**Computed values for crystals of space group Imm2: volume per atom and density**

Calculations with PET-OMat-S in UPET 0.3.1 gave the volume per atom and density of 12 crystals of space group Imm2. The table below shows the results. Unlike the other values, the mean atomic mass follows directly from the formula. The calculations say nothing about whether every crystal here can be made. Some have so far been described only on paper.

```
crystal,mean atomic mass (u),volume per atom (Å³),density (g/cm³)
In5BiSb4,127,37.247,5.662
Si4GeSn5,78,28.226,4.580
Si3Ge3Sn4,78,27.408,4.707
ZnCd2Se2S,80,26.347,5.044
SiGe5,65,23.224,4.662
B3Sb2As,58,16.834,5.769
TaNb2P3,77,16.080,7.912
TaNbP2,84,16.050,8.686
Sr2CdWO6,57,14.624,6.444
PtSi2SnC2,66,14.381,7.582
Al3CoNi,40,13.336,4.945
Zr3HfTiN5,57,11.586,8.171
```

The table shows a tendency. The larger the volume per atom, the higher the mean atomic mass, in most cases. The tendency does not hold for SiGe5 and TaNbP2. The volume per atom of SiGe5 is larger: 23.224 Å³ against 16.050 Å³. But its mean atomic mass is lower: 65 u against 84 u. An additional exception involves B3Sb2As and PtSi2SnC2. B3Sb2As has a larger volume per atom, with 16.834 Å³ against 14.381 Å³ for PtSi2SnC2. Its mean atomic mass of 58 u is nevertheless lower than the 66 u of PtSi2SnC2. Averaged over the 3 crystals that contain germanium, the volume per atom is 26.286 Å³. Averaged over the others, it is 18.498 Å³.